Calculated values of the Fermi velocity and density of states near the Fermi level for 8 crystals of space group Pmmn are collected in the table. The calculations used PBE in FLEUR MaX-R8.1. The crystal structures were relaxed beforehand with PBEsol, a different method from the one used for these values.

```
crystal	mean Fermi velocity (×10⁵ m/s)	DOS within 0.2 eV of the Fermi level (states/eV per atom)
CuAu	10.460	0.272
NaCd	9.366	0.390
AlCu	8.270	0.252
NaIn	7.997	0.369
NiSi	5.855	0.275
CuIr	2.848	1.033
CuRh	2.430	1.307
NiCu	2.320	0.971
```

In most cases, a crystal with a higher Fermi velocity has a lower density of states near the Fermi level. Compare NaCd with NiSi. The Fermi velocity of NaCd is higher (9.366 ×10⁵ m/s against 5.855 ×10⁵ m/s), while its density of states near the Fermi level is higher (0.390 states/eV per atom against 0.275 states/eV per atom). Averaged over the 5 crystals that contain copper, the density of states near the Fermi level is 0.767 states/eV per atom, compared with 0.345 states/eV per atom for the rest. The density of states near the Fermi level ranges from 0.252 states/eV per atom for AlCu to 1.307 states/eV per atom for CuRh.